Each row is one of 6 crystals of space group Fddd. The columns give the lattice parameter a and lattice parameter b. These were calculated in VASP with LDA.

```json
[
  {"crystal": "TiSi2", "a (Å)": 4.7368, "b (Å)": 8.1402},
  {"crystal": "TaSi2", "a (Å)": 4.7423, "b (Å)": 8.3753},
  {"crystal": "HfSi2", "a (Å)": 4.9774, "b (Å)": 8.4687},
  {"crystal": "TiGe2", "a (Å)": 4.9816, "b (Å)": 8.4843},
  {"crystal": "NbSn2", "a (Å)": 5.6010, "b (Å)": 9.7319},
  {"crystal": "Na2SO4", "a (Å)": 5.7551, "b (Å)": 9.5391}
]
```

The lattice parameter b and the lattice parameter a tend to rise together. A larger lattice parameter b mostly goes with a larger lattice parameter a. NbSn2 is an exception. Its lattice parameter b is larger than that of Na2SO4 (9.7319 Å against 9.5391 Å). But its lattice parameter a is smaller: 5.6010 Å against 5.7551 Å.